Comparison of minimum direct gap, electron affinity and ionisation energy across films that contain oxygen

All 6 films that contain oxygen in the table were calculated in VASP with rSCAN, and the minimum direct gap, electron affinity and ionisation energy given are the resulting values. The crystal structures were relaxed beforehand with LDA.

```
crystal,crystal structure,film,minimum direct gap (eV),electron affinity (eV),ionisation energy (eV)
AgTcO4(001),I4_1/a,11.1 Å,1.379,5.81,7.0
In2O3(0001),R-3c,9.6 Å,2.068,4.63,6.7
SiSe2O6(010),P2_1/c,6.5 Å,2.889,4.48,7.4
Al2CO(11-20),P-6m2,8.6 Å,2.946,2.58,5.3
LaYO3(010),P2_1/m,7.5 Å,3.590,1.09,4.4
HfTiO4(100),I-4m2,3.9 Å,4.492,3.41,7.6
```

- The electron affinity and the minimum direct gap run roughly against each other in this table, in that a larger electron affinity usually comes with a smaller minimum direct gap.
- This does not hold for HfTiO4(100) and Al2CO(11-20). The electron affinity of HfTiO4(100) is larger (3.41 eV against 2.58 eV), but its minimum direct gap of 4.492 eV is larger than the 2.946 eV of Al2CO(11-20).
- AgTcO4(001) has the largest electron affinity in the table, at 5.81 eV, while LaYO3(010) has the smallest electron affinity, at 1.09 eV.